## Crystals of space group P3m1 that contain oxygen: minimum direct gap, mean nearest-neighbour distance and density

The table lists the minimum direct gap, mean nearest-neighbour distance and density of 17 crystals of space group P3m1 that contain oxygen, calculated with r2SCAN in VASP. The column of mean atomic mass is derived from the formula alone and involves no calculation. The calculations do not settle which of these crystals can actually be made. Some of them exist only on paper.

| crystal | mean atomic mass (u) | minimum direct gap (eV) | mean nearest-neighbour distance (Å) | density (g/cm³) |
|---|---|---|---|---|
| Zn2CdO3 | 48.53 | 0.455 | 2.00 | 6.08 |
| Zn7CdO8 | 43.63 | 0.559 | 1.98 | 5.85 |
| Zn5CdO6 | 44.61 | 0.566 | 1.99 | 5.90 |
| LiYTeO | 59.86 | 0.990 | 2.18 | 4.66 |
| MgCdO2 | 42.18 | 1.250 | 2.02 | 4.98 |
| CsLiSO | 46.98 | 1.272 | 2.15 | 3.04 |
| LaYIn2O6 | 55.35 | 2.068 | 2.27 | 6.76 |
| SrCeO3 | 55.15 | 2.238 | 2.29 | 5.96 |
| LiYSeO | 47.70 | 2.256 | 2.17 | 4.19 |
| Rb2KNb3O9 | 42.18 | 3.100 | 2.07 | 5.20 |
| La2YAlO6 | 48.97 | 3.370 | 2.22 | 5.88 |
| YAlO3 | 32.78 | 3.776 | 1.95 | 4.46 |
| Lu2YSc3O9 | 47.85 | 4.344 | 2.18 | 6.58 |
| HfSi2GeO8 | 36.27 | 4.776 | 1.65 | 2.91 |
| ZrSi2GeO8 | 29.00 | 4.784 | 1.66 | 2.30 |
| TiSi3O8 | 21.68 | 4.830 | 1.62 | 1.94 |
| TiSi2GeO8 | 25.39 | 5.093 | 1.66 | 2.16 |

The highest density in the table belongs to LaYIn2O6, at 6.76 g/cm³, and the lowest to TiSi3O8, at 1.94 g/cm³. Across the table, the mean atomic mass tends to be higher in crystals whose density is higher. Compare Zn5CdO6 and LiYTeO: the density is 5.90 g/cm³ for Zn5CdO6 and 4.66 g/cm³ for LiYTeO, while the mean atomic mass is 44.61 u and 59.86 u. So the crystal with the higher density here has the lower mean atomic mass. Although its atoms are heavier, LiYTeO is less dense than Zn5CdO6. The reason is the volume per atom: 21.340 Å³ for LiYTeO against 12.565 Å³ for Zn5CdO6. Density is mean atomic mass over volume per atom, and here the volume outweighs the mass. The mean density is 2.33 g/cm³ for the 4 crystals that contain silicon and 5.35 g/cm³ for the others. In TiSi2GeO8 2.16 g/cm³, ZrSi2GeO8 2.30 g/cm³, HfSi2GeO8 2.91 g/cm³, only one element changes, down its group, and the density grows with every step.